## Fermi velocity and lattice parameter a for a set of crystals with the Heusler structure

The table lists 13 crystals with the Heusler structure. For each one it gives the Fermi velocity and lattice parameter a. All values were calculated with PBE in Quantum ESPRESSO.

```
crystal,mean Fermi velocity (×10⁵ m/s),a (Å)
Cd2RhW,1.523,6.512
Zr2HfAl,2.502,6.938
TiZn2Pd,3.093,6.175
TiTaMo2,4.867,6.395
Ni2CuSn,6.077,5.991
NbWMo2,7.141,6.393
TaWMo2,7.175,6.396
LaMgHg2,7.214,7.447
LiMg2Tl,7.633,7.008
TaNbMo2,7.662,6.453
MgAlRh2,7.983,6.095
AlCu2Ag,12.344,6.096
MgInAg2,13.744,6.767
```

In this set, the lattice parameter a does not track the Fermi velocity. The two seem unrelated.